### Point defects in crystals that contain selenium: calculated maximum shift of a host atom and maximum gap near the Fermi level

What follows is a table of 8 point defects in crystals that contain selenium with their maximum shift of a host atom and maximum gap near the Fermi level. None of the values is measured. All were calculated at the PBE level using VASP.

| crystal | crystal structure | defect | max. shift of a host atom (Å) | max. gap near the Fermi level (eV) |
|---|---|---|---|---|
| AlInSe3 | R3c | Al vacancy, cell of 29 atoms | 0.234 | 0.28 |
| Sn4SeS7 | R3m | S interstitial, cell of 25 atoms | 1.176 | 0.40 |
| Se | P3_121 | Se vacancy, cell of 26 atoms | 0.431 | 0.42 |
| MgPb2SeS2 | Immm | Pb vacancy, cell of 29 atoms | 0.198 | 0.81 |
| Zn3TeSeS | P3m1 | Te vacancy, cell of 23 atoms | 0.566 | 0.86 |
| NaSbSeS | R3m | H interstitial, cell of 29 atoms | 0.666 | 0.89 |
| Zn3Cd2SeS4 | R3m | S vacancy (next to 1 Cd and 3 Zn), cell of 29 atoms | 0.774 | 1.37 |
| MgZn2SeS2 | P3m1 | Se-on-S antisite (next to 3 Mg and 1 Zn), cell of 24 atoms | 0.087 | 1.70 |

The maximum gap near the Fermi level spans from 0.28 eV for the Al vacancy in AlInSe3 up to 1.70 eV for the Se-on-S antisite in MgZn2SeS2. The maximum gap near the Fermi level and the maximum shift of a host atom do not appear to be connected in any evident way here. Averaged over the 3 crystals that contain zinc, the maximum gap near the Fermi level comes to 1.31 eV. For the remaining crystals the mean is 0.56 eV.